Results for crystals that contain zirconium: density of states near the Fermi level, band gap and mean nearest-neighbour distance

Calculations were carried out with GPAW at the revPBE level for 18 crystals that contain zirconium. The density of states near the Fermi level, band gap and mean nearest-neighbour distance obtained are listed below. Unlike the other quantities, the mean atomic mass follows from the composition alone and was not obtained from the calculations.

```json
[
  {"crystal": "ZrAs (P6_3/mmc)", "DOS within 0.2 eV of the Fermi level (states/eV per atom)": 0.331, "band gap (eV)": 0.00, "mean nearest-neighbour distance (Å)": 2.7187, "mean atomic mass (u)": 83},
  {"crystal": "Zr4Cu3Ir (P4/mmm)", "DOS within 0.2 eV of the Fermi level (states/eV per atom)": 1.038, "band gap (eV)": 0.00, "mean nearest-neighbour distance (Å)": 2.8505, "mean atomic mass (u)": 93},
  {"crystal": "ZrWC2 (P-6m2)", "DOS within 0.2 eV of the Fermi level (states/eV per atom)": 0.666, "band gap (eV)": 0.00, "mean nearest-neighbour distance (Å)": 2.2561, "mean atomic mass (u)": 75},
  {"crystal": "ZrN (rock salt)", "DOS within 0.2 eV of the Fermi level (states/eV per atom)": 0.344, "band gap (eV)": 0.00, "mean nearest-neighbour distance (Å)": 2.3005, "mean atomic mass (u)": 53},
  {"crystal": "ZrCu (CsCl type)", "DOS within 0.2 eV of the Fermi level (states/eV per atom)": 1.233, "band gap (eV)": 0.00, "mean nearest-neighbour distance (Å)": 2.8505, "mean atomic mass (u)": 77},
  {"crystal": "ZrS (NiAs type)", "DOS within 0.2 eV of the Fermi level (states/eV per atom)": 0.423, "band gap (eV)": 0.00, "mean nearest-neighbour distance (Å)": 2.6496, "mean atomic mass (u)": 62},
  {"crystal": "ZrTaCN (P3m1)", "DOS within 0.2 eV of the Fermi level (states/eV per atom)": 0.220, "band gap (eV)": 0.00, "mean nearest-neighbour distance (Å)": 2.2496, "mean atomic mass (u)": 75},
  {"crystal": "ZrMoC2 (P4/mmm)", "DOS within 0.2 eV of the Fermi level (states/eV per atom)": 0.440, "band gap (eV)": 0.00, "mean nearest-neighbour distance (Å)": 2.2537, "mean atomic mass (u)": 53},
  {"crystal": "ZrTe (NiAs type)", "DOS within 0.2 eV of the Fermi level (states/eV per atom)": 0.398, "band gap (eV)": 0.00, "mean nearest-neighbour distance (Å)": 2.9411, "mean atomic mass (u)": 109},
  {"crystal": "Zr4CN3 (Pm-3m)", "DOS within 0.2 eV of the Fermi level (states/eV per atom)": 0.301, "band gap (eV)": 0.00, "mean nearest-neighbour distance (Å)": 2.3150, "mean atomic mass (u)": 52},
  {"crystal": "ZrH (P4_2/mmc)", "DOS within 0.2 eV of the Fermi level (states/eV per atom)": 0.537, "band gap (eV)": 0.00, "mean nearest-neighbour distance (Å)": 2.0522, "mean atomic mass (u)": 46},
  {"crystal": "ZrAs (zinc blende)", "DOS within 0.2 eV of the Fermi level (states/eV per atom)": 0.717, "band gap (eV)": 0.00, "mean nearest-neighbour distance (Å)": 2.6342, "mean atomic mass (u)": 83},
  {"crystal": "Zr3Ag (Cu3Au type)", "DOS within 0.2 eV of the Fermi level (states/eV per atom)": 1.406, "band gap (eV)": 0.00, "mean nearest-neighbour distance (Å)": 3.1317, "mean atomic mass (u)": 95},
  {"crystal": "ZrSe (NiAs type)", "DOS within 0.2 eV of the Fermi level (states/eV per atom)": 0.375, "band gap (eV)": 0.00, "mean nearest-neighbour distance (Å)": 2.7680, "mean atomic mass (u)": 85},
  {"crystal": "ZrZn2Al (P4/mmm)", "DOS within 0.2 eV of the Fermi level (states/eV per atom)": 0.340, "band gap (eV)": 0.00, "mean nearest-neighbour distance (Å)": 2.8772, "mean atomic mass (u)": 62},
  {"crystal": "ZrMoN2 (P-6m2)", "DOS within 0.2 eV of the Fermi level (states/eV per atom)": 0.589, "band gap (eV)": 0.00, "mean nearest-neighbour distance (Å)": 2.2065, "mean atomic mass (u)": 54},
  {"crystal": "ZrZnAgC2 (I-4m2)", "DOS within 0.2 eV of the Fermi level (states/eV per atom)": 0.438, "band gap (eV)": 0.00, "mean nearest-neighbour distance (Å)": 2.1457, "mean atomic mass (u)": 58},
  {"crystal": "ZrTi3N4 (Pm-3m)", "DOS within 0.2 eV of the Fermi level (states/eV per atom)": 0.445, "band gap (eV)": 0.00, "mean nearest-neighbour distance (Å)": 2.1876, "mean atomic mass (u)": 36}
]
```

The mean nearest-neighbour distance ranges from 2.0522 Å for ZrH to 3.1317 Å for Zr3Ag. A larger mean nearest-neighbour distance is, in most cases, accompanied by a higher mean atomic mass. A departure from this tendency is seen for ZrZn2Al and ZrAs (zinc blende). Although the mean nearest-neighbour distance of ZrZn2Al (2.8772 Å) is larger than that of ZrAs (zinc blende) (2.6342 Å), its mean atomic mass is lower, at 62 u against 83 u. An exception is likewise recorded for Zr4CN3 relative to ZrTaCN. The larger mean nearest-neighbour distance belongs to Zr4CN3, at 2.3150 Å against 2.2496 Å, yet a mean atomic mass of 52 u is obtained for Zr4CN3, which is lower than the 75 u of ZrTaCN. A continuous increase of the mean nearest-neighbour distance is found in the series ZrS 2.6496 Å, ZrSe 2.7680 Å, ZrTe 2.9411 Å, where one element is successively replaced by the one below it in the same group.